Calculated elastic constant C12, minimum optical phonon frequency and lattice parameter c are given for 10 crystals of space group P-31m that contain oxygen. The calculations were done with PBEsol in the unnamed plane-wave code.

```
crystal  C12 (GPa)  min. optical phonon at Γ (cm⁻¹)  c (Å)
CaCo2O6      116.4                              178   4.98
Ti6NO2       141.6                              173   4.73
ZrGe2O6      163.8                              172   4.57
CaIr2O6      134.2                              157   4.80
Sc6O          48.5                              153   5.13
CaRh2O6      128.3                              151   4.82
Mn2ZnO6      143.2                              150   4.31
CaRu2O6      134.8                              146   4.76
Y6O           35.2                               99   5.59
SrBi2O6       90.5                               81   5.34
```

The elastic constant C12 ranges from 35.2 GPa for Y6O to 163.8 GPa for ZrGe2O6. The lattice parameter c and the elastic constant C12 tend to move in opposite directions. A larger lattice parameter c is mostly found with a lower elastic constant C12. Against this tendency, the elastic constant C12 of ZrGe2O6 (163.8 GPa) is higher than that of Mn2ZnO6 (143.2 GPa), although ZrGe2O6 has a larger lattice parameter c (4.57 Å against 4.31 Å). For CaCo2O6 116.4 GPa, CaRh2O6 128.3 GPa, CaIr2O6 134.2 GPa, a single element moves down its group. Each step raises the elastic constant C12.